We have now calculated the band gap, mean nearest-neighbour distance and lattice parameter c for 7 crystals of space group Pm that contain tin, using PW91 in SIESTA 5.4.2, and the results are collected in the table.

```
crystal,band gap (eV),mean nearest-neighbour distance (Å),c (Å)
Cu2Ag3AuSn2,0.0,2.800,5.96
Sn2Te3Se,0.0,2.914,7.62
MgScGaSnN4,1.1,2.048,5.99
Cs2SnPbBr3Cl3,1.3,3.023,7.83
Si3GeSn2N8,1.5,1.842,8.02
ZrSi3GeSnN8,1.8,1.835,8.02
KScHfSnO6,2.4,2.086,7.87
```

The lattice parameter c barely separates Cs2SnPbBr3Cl3 from KScHfSnO6, at 7.83 Å and 7.87 Å, while the band gap does, at 1.3 eV and 2.4 eV. Where the lattice parameter c is larger, the band gap is usually larger too. Compare Si3GeSn2N8 with KScHfSnO6. The lattice parameter c is larger for Si3GeSn2N8 (8.02 Å against 7.87 Å), but the band gap of Si3GeSn2N8 is smaller (1.5 eV against 2.4 eV).